The table lists the surface energy, work function and density of states near the Fermi level of 11 films with (001) faces. The values were calculated with LDA in CP2K.

| crystal | crystal structure | film | surface energy (J/m²) | work function (eV) | DOS within 0.2 eV of the Fermi level (states/eV per atom) |
|---|---|---|---|---|---|
| Cu(001) | fcc | 14.3 Å | 1.93 | 4.957 | 0.271 |
| ZrN(001) | rock salt | 11.5 Å | 1.79 | 2.740 | 0.326 |
| Al(001) | fcc | 8.1 Å | 1.15 | 4.450 | 0.441 |
| GeSb(001) | rock salt | 14.3 Å | 0.48 | 4.522 | 0.442 |
| TiSi2(001) | Cmcm | 7.2 Å | 2.00 | 4.659 | 0.445 |
| ZrB12(001) | Fm-3m | 3.7 Å | 4.11 | 6.210 | 0.446 |
| TiN(001) | rock salt | 8.5 Å | 1.82 | 3.111 | 0.498 |
| Ti2N(001) | I4_1/amd | 6.7 Å | 2.35 | 3.736 | 0.706 |
| CoB(001) | Pnma | 5.8 Å | 3.79 | 5.301 | 0.832 |
| VSi2(001) | Fddd | 8.3 Å | 2.42 | 4.628 | 0.848 |
| TiSi(001) | Pnma | 5.0 Å | 2.81 | 4.483 | 1.173 |

The table shows a tendency. The higher the density of states near the Fermi level, the higher the surface energy, in most cases. GeSb(001) and Cu(001) are an exception. GeSb(001) has the higher density of states near the Fermi level (0.442 states/eV per atom against 0.271 states/eV per atom). Yet its surface energy is lower, at 0.48 J/m² against 1.93 J/m². Of the crystals in the table, ZrB12(001) has the highest surface energy, at 4.11 J/m². GeSb(001) has the lowest, at 0.48 J/m². The density of states near the Fermi level is almost equal for GeSb(001) (0.442 states/eV per atom) and ZrB12(001) (0.446 states/eV per atom). The surface energy is not: 0.48 J/m² against 4.11 J/m².